## Change in volume per atom and substitution energy across point defects in crystals that contain titanium

Listed are 10 point defects in crystals that contain titanium with their change in volume per atom and substitution energy, as calculated with PET-OMat-S in UPET 0.3.1.

```
crystal     crystal structure                      defect  change in volume (%)  substitution energy (eV)
HfTiC                    Cmmm  Ag-doped, cell of 24 atoms                  0.26                      2.83
ZrTi4N5                  C2/m  Mo-doped, cell of 30 atoms                  0.23                      2.80
HfTi2CN2                 Imm2  Mo-doped, cell of 30 atoms                  0.18                      2.37
TiO2                 I4_1/amd  Nb-doped, cell of 30 atoms                  1.81                      1.58
Ti3TaSi8                 C222  Mn-doped, cell of 24 atoms                 -2.20                      1.02
TiNb3Al2C2               P3m1   B-doped, cell of 32 atoms                  0.77                      0.93
TiFe4Si3               P4/mmm   P-doped, cell of 32 atoms                 -0.10                      0.75
TiVCN                     R3m  Hf-doped, cell of 28 atoms                  1.87                      0.14
TiAu                   P4/nmm  Pd-doped, cell of 32 atoms                 -0.43                     -0.19
Ti2SiGe                  Pmmm  As-doped, cell of 32 atoms                  1.16                     -0.28
```

The substitution energy is highest for Ag-doped HfTiC, at 2.83 eV, and lowest for As-doped Ti2SiGe, at -0.28 eV. In this set, the change in volume per atom does not follow the substitution energy in any clear way. The 3 crystals that contain silicon have a mean substitution energy of 0.50 eV, the others one of 1.49 eV. All defects are neutral. Their energies refer to exchange of atoms with the pure elements.